The mean nearest-neighbour distance, formation energy and density of 8 crystals of space group Pm are shown below. They were computed with CP2K 2026.2 at the PBE level.

```
crystal        mean nearest-neighbour distance (Å)  formation energy (eV/atom)  density (g/cm³)
AlGaIn6Sb4As4                                2.679                      -0.196            5.151
ZrSi2Ge4Pb                                   2.575                       0.082            5.778
Pt3IrGe4                                     2.494                      -0.412           13.290
NiPd2IrGe4                                   2.469                      -0.315            9.842
ZrHf3Si2N2                                   2.310                      -1.152            9.803
ZrHf3Nb2C3N3                                 2.236                      -1.329           10.391
K2TaNbO6                                     2.091                      -2.625            5.613
HfTi2VO8                                     1.844                      -2.961            3.571
```

Crystals with a larger mean nearest-neighbour distance mostly have a higher formation energy as well. The tendency does not hold for AlGaIn6Sb4As4 and ZrSi2Ge4Pb. The mean nearest-neighbour distance of AlGaIn6Sb4As4 is larger: 2.679 Å against 2.575 Å. But its formation energy is lower: -0.196 eV/atom against 0.082 eV/atom. The lowest formation energy is found for HfTi2VO8, with -2.961 eV/atom. The highest is found for ZrSi2Ge4Pb, with 0.082 eV/atom. Averaged over the 3 crystals that contain germanium, the formation energy is -0.215 eV/atom. Averaged over the others, it is -1.653 eV/atom.